What follows is a table of 10 crystals that contain silicon. The bulk modulus, Debye temperature and Poisson's ratio in it were calculated at the PBEsol level with the unnamed code.

| crystal | structure | bulk modulus (GPa) | elastic Debye temperature (K) | Poisson's ratio |
|---|---|---|---|---|
| W4Si7Ge | Imm2 | 226.94 | 598 | 0.17 |
| CrSi2 | P6_422 | 211.16 | 826 | 0.19 |
| TiTa3Si2 | Fmm2 | 208.38 | 445 | 0.24 |
| NbWSi4 | C2/m | 206.08 | 634 | 0.18 |
| ZrTa2NbSi2 | Fmm2 | 194.92 | 450 | 0.24 |
| PdPt3Si4 | Pm | 190.04 | 352 | 0.32 |
| Fe2Si3Ge | I4mm | 180.10 | 642 | 0.23 |
| Zn3SiGe2P6 | C2 | 86.71 | 444 | 0.25 |
| Mg2SiGeAs4 | I-4 | 59.34 | 298 | 0.31 |
| MgZnSi2Sb2As2 | C2 | 57.69 | 285 | 0.29 |

If you sort by Poisson's ratio, PdPt3Si4 comes out on top with 0.32 and W4Si7Ge at the bottom with 0.17. On the whole, Poisson's ratio and Debye temperature move in opposite directions here. Where the Poisson's ratio is higher, the Debye temperature is usually lower. For CrSi2 and W4Si7Ge, the Poisson's ratio is 0.19 and 0.17, and the Debye temperature is 826 K and 598 K. Here the crystal with the higher Poisson's ratio has the higher Debye temperature, against the tendency.